For 18 point defects in crystals that contain potassium, the change in volume per atom and distance to the site's neighbours were calculated with PBEsol, using Quantum ESPRESSO. The results are collected in the following table.

| crystal | crystal structure | defect | change in volume (%) | mean distance to neighbours (Å) |
|---|---|---|---|---|
| K4AlCuF8 | C2/m | 12.5% O | −6.407 | 1.892 |
| Rb2KAlF6 | Fm-3m | Na-doped, cell of 40 atoms | −2.722 | 2.420 |
| K2Mg5Sn3 | I4/mmm | 20% Au | −1.841 | 3.150 |
| KBiF6 | P4_2/mcm | Sb-doped, cell of 32 atoms | −1.181 | 1.911 |
| K2OsBr6 | Fm-3m | Cl-doped, cell of 36 atoms | −0.556 | 2.328 |
| K3ZnH5 | I4/mcm | Ba-doped, cell of 36 atoms | −0.191 | 2.886 |
| KIn9Co2 | P6/mmm | Ni-doped, cell of 24 atoms | 0.479 | 2.728 |
| KScO2 | R-3m | 14.3% Hf | 0.545 | 2.113 |
| KBe2BO3F2 | R32 | N-doped, cell of 36 atoms | 0.561 | 1.436 |
| K4ZnAsP | R3m | Rb-doped, cell of 28 atoms | 0.714 | 3.688 |
| KNaMg2F6 | P4/mmm | 8.33% O | 1.000 | 1.996 |
| KLaTi2O6 | Pmm2 | Ba-doped, cell of 40 atoms | 1.069 | 2.814 |
| K3GaO3 | C2/m | Rb-doped, cell of 28 atoms | 1.076 | 2.829 |
| K2Hg3Ge2S8 | C2 | 6.25% Cl | 1.294 | 2.266 |
| KH | rock salt | Rb-doped, cell of 32 atoms | 1.522 | 2.865 |
| KLaTa2O6 | Fm-3m | 16.7% F | 2.636 | 2.160 |
| Rb3KZnP2 | R3m | 12.5% Se | 2.672 | 2.316 |
| K2TaNbO6 | Pm | 16.7% P | 32.221 | 2.747 |

The values of the change in volume per atom were scattered without a clear pattern when set against the distance to the site's neighbours. The distance to the site's neighbours ranged from 1.436 Å for N-doped KBe2BO3F2 to 3.688 Å for Rb-doped K4ZnAsP. Averaged over the 5 crystals that contain fluorine, the distance to the site's neighbours came to 1.931 Å, against 2.684 Å for the remaining crystals.